Exercise: effective electron mass and band gap for crystals that contain tin

The table holds calculated effective electron mass and band gap for 12 crystals that contain tin. The method was PBE, and the program was CP2K. The atomic positions and cells had already been relaxed with PBE+D3(BJ). The band gaps here come from PBE. These are usually smaller than measured band gaps. The calculations say nothing about whether each crystal can actually be made. Some of them exist only on paper.

| crystal | structure | electron mass (mₑ) | band gap (eV) |
|---|---|---|---|
| PtSnS4 | C2/m | 0.405 | 0.58 |
| SnTeSeO8 | P3m1 | 0.340 | 1.02 |
| HfSn3Se3S5 | Cm | 0.619 | 0.31 |
| HfSnS4 | P3m1 | 0.546 | 1.05 |
| MoSnTeO8 | P3m1 | 0.487 | 1.57 |
| Hf2SnS6 | P-3m1 | 0.492 | 0.91 |
| ZnSnO3 | C2/m | 0.233 | 1.52 |
| PtSn2S6 | P-3m1 | 0.412 | 0.57 |
| SnCl4 | P2/c | 0.717 | 2.11 |
| Sn5SeS9 | P3m1 | 0.383 | 0.72 |
| Hf3Sn3TeSe5S6 | P31m | 0.518 | 0.30 |
| Sn3Se2S4 | P-3m1 | 0.345 | 0.76 |

Of all the crystals, SnCl4 has the largest effective electron mass. It is 0.717 mₑ. At the other end stands ZnSnO3, with 0.233 mₑ. Is the effective electron mass related to the band gap here? The table shows no clear link. 3 crystals in the table contain oxygen. Their mean effective electron mass is 0.353 mₑ. The other crystals have a mean effective electron mass of 0.493 mₑ.